## Computed maximum shift of a host atom and outward shift of the neighbours for a set of point defects in crystals that contain tellurium

Here you find 8 point defects in crystals that contain tellurium with their maximum shift of a host atom and outward shift of the neighbours, each calculated with PBEsol in the unnamed code.

```json
[
  {"crystal": "In2CuAgTe2Se2", "crystal structure": "C2", "defect": "Te vacancy, cell of 31 atoms", "max. shift of a host atom (Å)": 1.042, "mean outward shift of neighbours (Å)": -0.38},
  {"crystal": "Sc2GeTe3Se", "crystal structure": "Imm2", "defect": "Se vacancy, cell of 34 atoms", "max. shift of a host atom (Å)": 0.856, "mean outward shift of neighbours (Å)": 0.11},
  {"crystal": "CsGdCdTe3", "crystal structure": "Cmcm", "defect": "Te vacancy (3-fold site), cell of 35 atoms", "max. shift of a host atom (Å)": 0.782, "mean outward shift of neighbours (Å)": -0.16},
  {"crystal": "ZrHfTeS3", "crystal structure": "–", "defect": "Zr vacancy, sheet, cell of 35 atoms", "max. shift of a host atom (Å)": 0.380, "mean outward shift of neighbours (Å)": 0.10},
  {"crystal": "Mg2Cd2Te3Se", "crystal structure": "Pmmm", "defect": "Se-on-Te antisite (next to 2 Cd and 4 Mg), cell of 32 atoms", "max. shift of a host atom (Å)": 0.301, "mean outward shift of neighbours (Å)": -0.12},
  {"crystal": "MgZn2Cd2Te5", "crystal structure": "R3m", "defect": "Zn vacancy (site 1 of 2), cell of 29 atoms", "max. shift of a host atom (Å)": 0.289, "mean outward shift of neighbours (Å)": -0.10},
  {"crystal": "MgZnTe2", "crystal structure": "R3m", "defect": "Zn vacancy (site 1 of 2), cell of 31 atoms", "max. shift of a host atom (Å)": 0.252, "mean outward shift of neighbours (Å)": -0.11},
  {"crystal": "MgZn4Te5", "crystal structure": "R3m", "defect": "Zn vacancy (site 1 of 4), cell of 29 atoms", "max. shift of a host atom (Å)": 0.222, "mean outward shift of neighbours (Å)": -0.17}
]
```

The Se vacancy in Sc2GeTe3Se has the largest outward shift of the neighbours in the table, 0.11 Å, and the Te vacancy in In2CuAgTe2Se2 has the smallest, -0.38 Å. The maximum shift of a host atom goes up and down with no clear dependence on the outward shift of the neighbours.